## The volume per atom and lattice parameter c of crystals of the WC type that contain nitrogen as calculated

For 7 crystals of the WC type that contain nitrogen, the following table gives the volume per atom and lattice parameter c. These values come from calculations with r2SCAN, carried out in the unnamed code. The column for mean atomic mass stands apart from the rest, because it is determined by the formula rather than obtained from the calculations.

| crystal | volume per atom (Å³) | c (Å) | mean atomic mass (u) |
|---|---|---|---|
| AlN | 8.8 | 2.56 | 20.49 |
| VN | 8.5 | 2.63 | 32.47 |
| NbN | 10.9 | 2.88 | 53.46 |
| MoN | 10.1 | 2.84 | 54.98 |
| InN | 13.1 | 2.92 | 64.41 |
| TaN | 10.8 | 2.88 | 97.48 |
| WN | 10.2 | 2.89 | 98.92 |

Crystals with a larger lattice parameter c tend to have a larger volume per atom as well, although this is a tendency rather than a strict rule. Compare WN with NbN: WN has the larger lattice parameter c, 2.89 Å against 2.88 Å, while its volume per atom of 10.2 Å³ is smaller than the 10.9 Å³ of NbN. The lattice parameter c ranges from 2.56 Å for AlN up to 2.92 Å for InN, so these two crystals mark the smallest and the largest lattice parameter c in the table.